What follows is a table of effective electron mass, volume per atom and minimum direct gap for 7 crystals that contain tantalum, computed with PBEsol in Quantum ESPRESSO 7.5.

| crystal | electron mass (mₑ) | volume per atom (Å³) | minimum direct gap (eV) |
|---|---|---|---|
| Li2TaNbO6 (Fm-3m) | 0.4 | 12.054 | 1.97 |
| TaAlO4 (C2/m) | 1.2 | 11.804 | 4.44 |
| LaYTa2O8 (P2) | 1.7 | 12.838 | 4.16 |
| ScTaO4 (I-4m2) | 0.5 | 12.996 | 3.02 |
| ScTaO4 (P-4m2) | 0.7 | 10.380 | 2.95 |
| LaTaGe2O8 (I-4m2) | 0.4 | 12.562 | 3.13 |
| KLiTa2O6 (Cmmm) | 0.4 | 12.301 | 2.41 |

There is no clear pattern linking the volume per atom to the minimum direct gap in these data.